The following table gives calculated values for the density and Poisson's ratio of 7 crystals of space group C2. The calculations were carried out in UPET with PET-OMAD-S. We should point out that the mean atomic mass is simply obtained from the formula and was not calculated.

| crystal | mean atomic mass (u) | density (g/cm³) | Poisson's ratio |
|---|---|---|---|
| Na3LiH8N4 | 9 | 1.4 | 0.33 |
| Cd2AsP3 | 65 | 4.8 | 0.28 |
| Sc2BiSbS4 | 69 | 4.9 | 0.37 |
| Zn2Sn2SbP3 | 73 | 5.0 | 0.29 |
| Al2GaIn3Sb6 | 100 | 5.2 | 0.28 |
| AlGa2In3Sb6 | 103 | 5.4 | 0.28 |
| TaNbP2 | 84 | 9.0 | 0.27 |

The table suggests an inverse connection between density and Poisson's ratio. Crystals with a higher density usually show a lower Poisson's ratio. Not every crystal fits this picture. For Zn2Sn2SbP3 the density is 5.0 g/cm³, which is higher than the 4.8 g/cm³ of Cd2AsP3, but for Cd2AsP3 the Poisson's ratio is 0.28, and that of Zn2Sn2SbP3, 0.29, is higher. The 3 crystals that contain phosphorus have a mean Poisson's ratio of 0.28, while the others have a mean of 0.32.